Below are 10 crystals that contain carbon with their density and mean nearest-neighbour distance. The values were calculated with r2SCAN+rVV10, using the unnamed code. The mean atomic masses are taken from the formulas and were not calculated.

| crystal | structure | density (g/cm³) | mean atomic mass (u) | mean nearest-neighbour distance (Å) |
|---|---|---|---|---|
| Co4BC | Fdd2 | 8.0 | 43.09 | 1.8811 |
| Ta6VC7 | Immm | 13.4 | 87.19 | 2.1947 |
| Pb2Te5SeC | P3m1 | 7.3 | 127.04 | 2.8678 |
| SnC | P6_3mc | 6.8 | 65.36 | 2.1793 |
| GeSn2C5 | P3m1 | 6.1 | 46.26 | 1.8347 |
| ZrC | WC type | 6.3 | 51.62 | 2.3866 |
| TiC | rock salt | 4.9 | 29.94 | 2.1604 |
| GeSn14C | F-43m | 5.8 | 109.16 | 2.6023 |
| Te2C | rutile | 4.1 | 89.07 | 1.9054 |
| LiAuB2C2 | P-3m1 | 6.7 | 41.59 | 1.8799 |

Pb2Te5SeC has the largest mean nearest-neighbour distance in the table (2.8678 Å). The smallest mean nearest-neighbour distance belongs to GeSn2C5 (1.8347 Å). Crystals with a larger mean nearest-neighbour distance mostly have a higher mean atomic mass as well, though not without exceptions. Not every pair follows the tendency. ZrC has a larger mean nearest-neighbour distance than Te2C (2.3866 Å against 1.9054 Å), yet its mean atomic mass of 51.62 u is lower than the 89.07 u of Te2C. With mean nearest-neighbour distances of 1.9054 Å and 1.8799 Å, Te2C and LiAuB2C2 are close in mean nearest-neighbour distance, yet their mean atomic masses of 89.07 u and 41.59 u are not.